The following table contains calculated values: the maximum zone-centre phonon frequency without LO shift and band gap of 19 crystals of three elements, obtained with PBEsol in VASP. The column with the mean atomic mass requires no calculation, since it is determined by the formula alone.

```
crystal         structure  mean atomic mass (u)  max. phonon at Γ, no LO shift (cm⁻¹)  band gap (eV)
NaTlCl3             Fm-3m                  66.7                                 230.3           0.56
Mg3SbP               P3m1                  45.1                                 303.1           0.62
LiCdCl3  cubic perovskite                  45.1                                 273.4           1.76
CoAuSn             I4/mmm                 124.9                                 223.0           0.00
Cu2PdSn           Heusler                  88.1                                 190.5           0.00
Al3AsP2                Cc                  36.3                                 429.8           1.37
K5AgSe3             P-62m                  60.0                                 173.0           1.04
Mg2SeS             Pmn2_1                  39.9                                 340.7           2.72
ZnIn2Ni             P-3m1                  88.4                                 270.9           0.00
Co2AgW             P4/mmm                 102.4                                 269.4           0.00
NaCO2              P2_1/c                  16.7                                1642.3           3.31
Si3SnO8              C2/m                  27.6                                 869.7           3.32
In3AgO2              R-3m                  80.7                                 477.6           0.00
Ag3NO4              P-43n                  50.2                                 810.5           0.00
Na3I2Br            P4/mmm                  67.1                                 174.4           2.05
NiAgSi4            P4/mmm                  46.5                                 343.3           0.00
LaLuO3             P2_1/m                  72.4                                 555.4           3.91
InAu2Pd              P3m1                 153.8                                 202.9           0.00
KNO2                   Cm                  21.3                                1332.3           2.43
```

NaCO2 shows the highest maximum zone-centre phonon frequency without LO shift in the table (1642.3 cm⁻¹), while the lowest belongs to K5AgSe3 (173.0 cm⁻¹). In general, a higher mean atomic mass goes together with a lower maximum zone-centre phonon frequency without LO shift. Not every pair follows this pattern. For ZnIn2Ni the mean atomic mass is 88.4 u and for K5AgSe3 it is 60.0 u, so ZnIn2Ni has the higher mean atomic mass, yet the maximum zone-centre phonon frequency without LO shift of ZnIn2Ni, 270.9 cm⁻¹, is higher than the 173.0 cm⁻¹ of K5AgSe3. A mean maximum zone-centre phonon frequency without LO shift of 948.0 cm⁻¹ is found for the 6 crystals that contain oxygen, compared with 263.4 cm⁻¹ for the rest.